For 8 crystals that contain cobalt, I calculated the maximum atomic spin moment, degree of spin polarisation near the Fermi level, mean nearest-neighbour distance and density of states near the Fermi level with RPBE as implemented in the unnamed code. The results are collected in the following table.

| crystal | structure | max. spin moment of an atom (μB) | degree of spin polarisation (%) | mean nearest-neighbour distance (Å) | DOS within 0.2 eV of the Fermi level (states/eV per atom) |
|---|---|---|---|---|---|
| TiAlCo2 | P4/mmm | 0.668 | 71.96 | 2.5498 | 0.438 |
| Ba2CoMoO6 | Fm-3m | 2.561 | 100.00 | 2.1649 | 0.489 |
| CrCo2Si | Heusler | 1.978 | 99.96 | 2.4576 | 0.555 |
| Li2Co3Ni3C2 | P-4m2 | 0.525 | 50.50 | 2.0339 | 0.722 |
| VCo2Si | Heusler | 1.102 | 80.70 | 2.4740 | 0.786 |
| CoMo | P4/mmm | 1.880 | 32.58 | 2.5604 | 0.874 |
| CoMo | CsCl type | 1.636 | 3.96 | 2.6183 | 1.219 |
| CoMo | R-3m | 0.943 | 12.24 | 2.6734 | 1.294 |

In general, the mean nearest-neighbour distance is smaller where the degree of spin polarisation near the Fermi level is higher, though not in every case. The tendency does not hold for CrCo2Si and Li2Co3Ni3C2. The degree of spin polarisation near the Fermi level of CrCo2Si is higher (99.96 %, against 50.50 % for Li2Co3Ni3C2). Its mean nearest-neighbour distance is larger (2.4576 Å, against 2.0339 Å).